Listed below are 10 films that contain lead with their band gap, ionisation energy, surface energy and electron affinity, each worked out in VASP 6.6.1 with r2SCAN.

```
crystal            crystal structure    film  band gap (eV)  ionisation energy (eV)  surface energy (J/m²)  electron affinity (eV)
PbSe2(100)                    I4/mcm  12.8 Å            0.3                    4.93                   0.37                   4.646
MgPbSeS(11-20)                 P-6m2   5.9 Å            0.9                    5.11                   0.56                   4.217
Pb6Te5Se(10-10)                P-3m1   7.8 Å            0.8                    4.92                   0.36                   4.091
PbSnS2(010)                     Amm2  10.2 Å            1.2                    4.98                   0.37                   3.795
HgPbS2(11-20)                    R3m   8.2 Å            1.7                    5.37                   0.22                   3.706
SnPbTeSe(11-20)                  R3m   4.4 Å            1.4                    4.79                   0.18                   3.429
Pb7SeS6(110)                    C2/m   8.3 Å            1.4                    4.86                   0.37                   3.428
SnPb2Te2Se(11-20)              P-3m1   4.4 Å            1.3                    4.70                   0.20                   3.391
SnPb4Te2S3(010)                 I4mm   6.2 Å            0.8                    3.85                   0.10                   3.040
PbF2(001)                   P4_12_12  12.1 Å            4.7                    6.75                   0.35                   2.037
```

If you sort the crystals by surface energy, the electron affinity generally climbs along with it, if not at every single step. Not all crystals follow this pattern. The surface energy is higher for PbF2(001) (0.35 J/m²) than for SnPbTeSe(11-20) (0.18 J/m²), whereas the electron affinity of PbF2(001) (2.037 eV) is smaller than that of SnPbTeSe(11-20) (3.429 eV). On average, the electron affinity is 3.867 eV for the 6 crystals that contain selenium and 3.144 eV for the rest.